### Minimum direct gap and electron affinity across films that contain arsenic

Values for minimum direct gap and electron affinity of 7 films that contain arsenic come from PBE+D3 calculations run in VASP. The structures were relaxed with r2SCAN beforehand.

| crystal | crystal structure | film | minimum direct gap (eV) | electron affinity (eV) |
|---|---|---|---|---|
| KAg2AsO4(100) | I-42m | 14.7 Å | 0.5 | 4.72 |
| GaB2As3(100) | Imm2 | 7.2 Å | 0.5 | 4.57 |
| In2AsP(001) | P2_13 | 11.1 Å | 0.6 | 4.36 |
| Al2GaSbAs2(100) | I-4m2 | 8.4 Å | 1.0 | 4.04 |
| KHgAs(11-20) | P6_3/mmc | 4.5 Å | 1.0 | 1.75 |
| AlGa2As3(010) | Imm2 | 18.1 Å | 1.2 | 4.16 |
| AlIn2SbAs2(100) | Imm2 | 4.4 Å | 1.4 | 3.73 |

Mean minimum direct gap: 1.2 eV for the 3 crystals that contain aluminium, 0.7 eV for the others. Crystals with a larger minimum direct gap mostly have a smaller electron affinity. AlGa2As3(010) and KHgAs(11-20) go against this: AlGa2As3(010) has the larger minimum direct gap (1.2 eV vs 1.0 eV), yet its electron affinity is larger (4.16 eV vs 1.75 eV).